**A look at bulk moduli in crystals that contain gadolinium**

Calculations with PET-OMat-S, run in UPET, supplied the bulk moduli of the 8 crystals that contain gadolinium collected in the table below. The mean atomic mass shown alongside follows from the formula alone and is not a calculated result.

<table>
<tr><th>crystal</th><th>mean atomic mass (u)</th><th>bulk modulus (GPa)</th></tr>
<tr><td>LaGdPt2Bi2 (P-4m2)</td><td>184.05</td><td>82</td></tr>
<tr><td>GdYGe2 (Amm2)</td><td>97.85</td><td>68</td></tr>
<tr><td>GdHgPb (P6_3/mmc)</td><td>188.35</td><td>48</td></tr>
<tr><td>GdFe2Ge2 (I4/mmm)</td><td>82.84</td><td>105</td></tr>
<tr><td>GdYN2 (P4/mmm)</td><td>68.54</td><td>149</td></tr>
<tr><td>GdYN2 (P-6m2)</td><td>68.54</td><td>124</td></tr>
<tr><td>LiGd2ZnIn2 (P-6m2)</td><td>102.74</td><td>45</td></tr>
<tr><td>GdGa2Fe (Cmmm)</td><td>88.14</td><td>73</td></tr>
</table>

Of all the crystals listed, GdYN2 (P4/mmm) has the highest bulk modulus, namely 149 GPa, and LiGd2ZnIn2 the lowest, namely 45 GPa. There is a general trend linking the two properties. Crystals whose bulk modulus is higher mostly have a mean atomic mass that is lower. The comparison between LaGdPt2Bi2 and GdYGe2 breaks the pattern. The bulk modulus is 82 GPa for LaGdPt2Bi2 and 68 GPa for GdYGe2, but the mean atomic mass of LaGdPt2Bi2, 184.05 u, is higher than the 97.85 u found for GdYGe2. Averaged over the 3 crystals that contain yttrium, the bulk modulus comes to 114 GPa. The remaining crystals average 71 GPa.